The following lattice parameter a and density of 7 crystals with the rock-salt structure were calculated with VASP at the r2SCAN+D3(BJ) level. Values of mean atomic mass come from the chemical formula rather than from the calculations.

| crystal | a (Å) | density (g/cm³) | mean atomic mass (u) |
|---|---|---|---|
| CdO | 4.71 | 8.183 | 64.2 |
| AgI | 6.07 | 6.976 | 117.4 |
| AgBr | 5.74 | 6.606 | 93.9 |
| CdS | 5.43 | 5.990 | 72.2 |
| AgCl | 5.50 | 5.726 | 71.7 |
| SiC | 4.01 | 4.127 | 20.0 |
| MgS | 5.16 | 2.725 | 28.2 |

Among these crystals, the largest lattice parameter a belongs to AgI and the smallest lattice parameter a to SiC. In general, the lattice parameter a is larger where the mean atomic mass is higher.

Compare CdO with MgS: the mean atomic mass is 64.2 u against 28.2 u, while the lattice parameter a is 4.71 Å against 5.16 Å, so the lattice parameter a of CdO is smaller despite its higher mean atomic mass. Along AgCl 5.50 Å, AgBr 5.74 Å, AgI 6.07 Å, where only one element changes down its group, the lattice parameter a rises at each step. The 3 crystals that contain silver have a mean lattice parameter a of 5.77 Å, the others one of 4.83 Å.